Computed entropy at 298 K, lattice parameter a and linear thermal expansion coefficient at 300 K for crystals of space group Im-3m

Below are 15 crystals of space group Im-3m. The entropy at 298 K, lattice parameter a and linear thermal expansion coefficient at 300 K in the table come from PBEsol calculations run in VASP.

| crystal | entropy at 298 K (J/(K·mol of atoms)) | a (Å) | linear thermal expansion at 300 K (×10⁻⁶/K) |
|---|---|---|---|
| Y4CdHg3 | 49 | 7.34 | 13.38 |
| YSc3Ag4 | 43 | 6.87 | 14.31 |
| Mg4TlAg3 | 41 | 6.71 | 24.12 |
| Mg4AgAu3 | 39 | 6.52 | 19.29 |
| Sc4Cu3Ru | 35 | 6.40 | 12.22 |
| Sc4CuRu3 | 32 | 6.35 | 9.76 |
| ScTi3Ru4 | 27 | 6.15 | 7.09 |
| ScAl3Ir4 | 28 | 6.08 | 7.83 |
| Ti4BeRu3 | 25 | 6.05 | 6.93 |
| Al4RuOs3 | 27 | 5.98 | 7.38 |
| Al4NiOs3 | 27 | 5.94 | 7.73 |
| Al4CoOs3 | 27 | 5.93 | 7.57 |
| Al4Ni3Pt | 29 | 5.85 | 12.40 |
| Al4Ni3Os | 26 | 5.81 | 9.99 |
| Al4Co3Ru | 22 | 5.74 | 8.57 |

Y4CdHg3 has the highest entropy at 298 K in the table at 49 J/(K·mol of atoms), and Al4Co3Ru the lowest entropy at 298 K at 22 J/(K·mol of atoms). There is a tendency for the lattice parameter a to be larger where the entropy at 298 K is higher. Al4Ni3Pt and Ti4BeRu3 go against this: the entropy at 298 K of Al4Ni3Pt is higher (29 J/(K·mol of atoms) against 25 J/(K·mol of atoms)), yet its lattice parameter a is smaller (5.85 Å against 6.05 Å).